**Lattice parameter a, formation energy and density of states near the Fermi level for a set of crystals of space group Pmmm that contain silicon**

The table below gives the calculated lattice parameter a, formation energy and density of states near the Fermi level of 11 crystals of space group Pmmm that contain silicon, obtained with PBE in the unnamed code.

```json
[
  {"crystal": "Ti3VSi4", "a (Å)": 3.54, "formation energy (eV/atom)": -0.4666, "DOS within 0.2 eV of the Fermi level (states/eV per atom)": 0.65},
  {"crystal": "Zr2HfNbSi4", "a (Å)": 3.83, "formation energy (eV/atom)": -0.4778, "DOS within 0.2 eV of the Fermi level (states/eV per atom)": 0.50},
  {"crystal": "TiVSi2", "a (Å)": 3.44, "formation energy (eV/atom)": -0.4143, "DOS within 0.2 eV of the Fermi level (states/eV per atom)": 0.70},
  {"crystal": "HfCoSi2", "a (Å)": 3.77, "formation energy (eV/atom)": -0.3545, "DOS within 0.2 eV of the Fermi level (states/eV per atom)": 0.58},
  {"crystal": "HfTaSi2", "a (Å)": 3.72, "formation energy (eV/atom)": -0.3275, "DOS within 0.2 eV of the Fermi level (states/eV per atom)": 0.50},
  {"crystal": "ZrHfTi2Si4", "a (Å)": 3.78, "formation energy (eV/atom)": -0.4912, "DOS within 0.2 eV of the Fermi level (states/eV per atom)": 0.55},
  {"crystal": "Ti3TaSi4", "a (Å)": 3.60, "formation energy (eV/atom)": -0.4551, "DOS within 0.2 eV of the Fermi level (states/eV per atom)": 0.61},
  {"crystal": "Zr2TaNbSi4", "a (Å)": 3.74, "formation energy (eV/atom)": -0.4041, "DOS within 0.2 eV of the Fermi level (states/eV per atom)": 0.48},
  {"crystal": "HfPdWSi", "a (Å)": 3.49, "formation energy (eV/atom)": -0.2730, "DOS within 0.2 eV of the Fermi level (states/eV per atom)": 0.56},
  {"crystal": "Ti3NbSi4", "a (Å)": 3.59, "formation energy (eV/atom)": -0.4859, "DOS within 0.2 eV of the Fermi level (states/eV per atom)": 0.61},
  {"crystal": "HfTi2VSi4", "a (Å)": 3.61, "formation energy (eV/atom)": -0.4206, "DOS within 0.2 eV of the Fermi level (states/eV per atom)": 0.60}
]
```

The lattice parameter a ranges from 3.44 Å for TiVSi2 to 3.83 Å for Zr2HfNbSi4. In most cases a crystal with a higher density of states near the Fermi level has a smaller lattice parameter a. The tendency does not hold for Ti3TaSi4 against HfPdWSi: the density of states near the Fermi level is higher for Ti3TaSi4 (0.61 states/eV per atom against 0.56 states/eV per atom), whereas its lattice parameter a is larger (3.60 Å against 3.49 Å). The tendency also fails for HfCoSi2 and HfTaSi2, where HfCoSi2 has the higher density of states near the Fermi level, at 0.58 states/eV per atom against 0.50 states/eV per atom, while its lattice parameter a of 3.77 Å is larger than the 3.72 Å of HfTaSi2. The 3 crystals that contain zirconium have a mean lattice parameter a of 3.78 Å, against 3.60 Å for the rest.